**Crystals of space group P6_3/mmc that contain oxygen: maximum zone-centre phonon frequency without LO shift and mean nearest-neighbour distance**

For 18 crystals of space group P6_3/mmc that contain oxygen we calculated the maximum zone-centre phonon frequency without LO shift and mean nearest-neighbour distance with SevenNet-l3i5, using SevenNet, and the results are collected in the following table.

```
crystal,"max. phonon at Γ, no LO shift (cm⁻¹)",mean nearest-neighbour distance (Å)
GaBiO3,633,2.038
MnSbO3,525,2.055
LiAlO2,962,1.810
KSmO2,503,2.402
ScZn4InO7,627,2.010
NaSmO2,579,2.201
LiBiO2,814,1.969
AlAgO2,681,1.988
HgBiO2,390,2.403
NaLiO2,814,1.943
AlCuO2,782,1.892
Zn2Ga2O5,619,1.974
SrRuO3,652,2.149
AlAuO2,649,1.992
Ga2Cu4O7,618,1.953
GaInCd2O5,545,2.105
Ga2Cd4O7,538,2.117
CaRuO3,738,2.084
```

The highest maximum zone-centre phonon frequency without LO shift belongs to LiAlO2 (962 cm⁻¹). The lowest maximum zone-centre phonon frequency without LO shift belongs to HgBiO2 (390 cm⁻¹). Crystals with a higher maximum zone-centre phonon frequency without LO shift mostly have a smaller mean nearest-neighbour distance. The tendency does not hold everywhere. Compare CaRuO3 and Ga2Cu4O7: the maximum zone-centre phonon frequency without LO shift is 738 cm⁻¹ for CaRuO3 and 618 cm⁻¹ for Ga2Cu4O7, while the mean nearest-neighbour distance is 2.084 Å for CaRuO3 and 1.953 Å for Ga2Cu4O7, so the mean nearest-neighbour distance of CaRuO3 is larger. The 3 crystals that contain lithium have a mean maximum zone-centre phonon frequency without LO shift of 863 cm⁻¹, the others one of 605 cm⁻¹.